For 8 potassium vacancies in crystals that contain oxygen we compute the defect formation energy and maximum shift of a host atom with MACE-MPA-0, using MACE 0.3.16, and collect the results in the table below.

```
crystal    crystal structure                                                              defect  defect formation energy (eV)  max. shift of a host atom (Å)
KPd2O3                  R-3m                                         K vacancy, cell of 23 atoms                         2.550                          0.057
KNb2CuO6                 R32                                         K vacancy, cell of 39 atoms                         2.040                          0.180
KBrO3                    R3m                                         K vacancy, cell of 44 atoms                         3.621                          0.411
K2NbSbO6                Pmm2                                         K vacancy, cell of 39 atoms                         3.985                          0.081
K2TaNbO6              P4/mmm                                         K vacancy, cell of 39 atoms                         3.330                          0.146
KTaO3                 P4/mmm  K vacancy, −1% biaxial strain in the (001) plane, cell of 29 atoms                         3.401                          0.033
K3Ta2NbO9             P4/mmm                           K vacancy (site 2 of 2), cell of 29 atoms                         3.572                          0.043
KNbO3                    R3m                                         K vacancy, cell of 34 atoms                         3.598                          0.041
```

Across the table, the defect formation energy and the maximum shift of a host atom vary without a recognizable pattern. The defect formation energy hardly separates the K vacancy in KBrO3 from the K vacancy in K3Ta2NbO9 (3.621 eV against 3.572 eV), but the maximum shift of a host atom does: 0.411 Å for the K vacancy in KBrO3, 0.043 Å for the K vacancy in K3Ta2NbO9.